Calculations with WC in GPAW 26.7.0 provide the degree of spin polarisation near the Fermi level, maximum atomic spin moment and lattice parameter a of 11 crystals of the CsCl type, which are given in the table below.

| crystal | degree of spin polarisation (%) | max. spin moment of an atom (μB) | a (Å) |
|---|---|---|---|
| CoPt | 82 | 1.859 | 2.981 |
| CoRu | 50 | 1.313 | 2.896 |
| TiCu | 2 | 0.483 | 3.046 |
| FeRu | 21 | 2.360 | 2.926 |
| CoAg | 73 | 1.653 | 3.019 |
| FePt | 80 | 2.929 | 3.025 |
| FePd | 83 | 2.988 | 3.012 |
| MnRu | 66 | 2.854 | 2.960 |
| CoSn | 63 | 0.620 | 3.110 |
| CoGe | 46 | 0.696 | 2.893 |
| FeNi | 79 | 2.703 | 2.819 |

On the whole, the crystals with the higher degree of spin polarisation near the Fermi level are also those with the larger maximum atomic spin moment. An exception is CoPt. Its degree of spin polarisation near the Fermi level of 82 % exceeds the 66 % of MnRu, but its maximum atomic spin moment, 1.859 μB, is smaller than that of MnRu, 2.854 μB.

The degree of spin polarisation near the Fermi level ranges from 2 % for TiCu to 83 % for FePd. The degree of spin polarisation near the Fermi level does not change in one direction along the series FeNi 79 %, FePd 83 %, FePt 80 %, although only one element is replaced by the next one down its group.